## Computed maximum atomic spin moment and gap between filled and empty levels for point defects in crystals that contain caesium

The following table contains calculated maximum atomic spin moment and gap between filled and empty levels for 6 point defects in crystals that contain caesium. The calculations were done with PBE in CP2K 2026.2. Before these calculations, I relaxed all structures with PBEsol.

| crystal | crystal structure | defect | max. spin moment of an atom (μB) | gap between filled and empty levels (eV) |
|---|---|---|---|---|
| Cs2PdI6 | Fm-3m | Pd vacancy, cell of 35 atoms | 0.00 | 0.00 |
| CsLaS2 | R-3m | Cd-doped, cell of 28 atoms | 0.15 | 0.00 |
| Cs2Se | Pnma | H interstitial, cell of 25 atoms | 0.39 | 0.52 |
| CsAs4F13 | I-4 | S-doped, cell of 36 atoms | 0.52 | 0.85 |
| Cs2YAgCl6 | Fm-3m | Se-doped, cell of 30 atoms | 0.83 | 0.07 |
| Cs2HfF6 | P-3m1 | F vacancy, cell of 26 atoms | 0.89 | 0.95 |

In general, the gap between filled and empty levels is larger where the maximum atomic spin moment is larger, though not in every case. The tendency does not hold for Se-doped Cs2YAgCl6 and the H interstitial in Cs2Se. The maximum atomic spin moment of Se-doped Cs2YAgCl6 is larger (0.83 μB, against 0.39 μB for the H interstitial in Cs2Se). Its gap between filled and empty levels is smaller (0.07 eV, against 0.52 eV).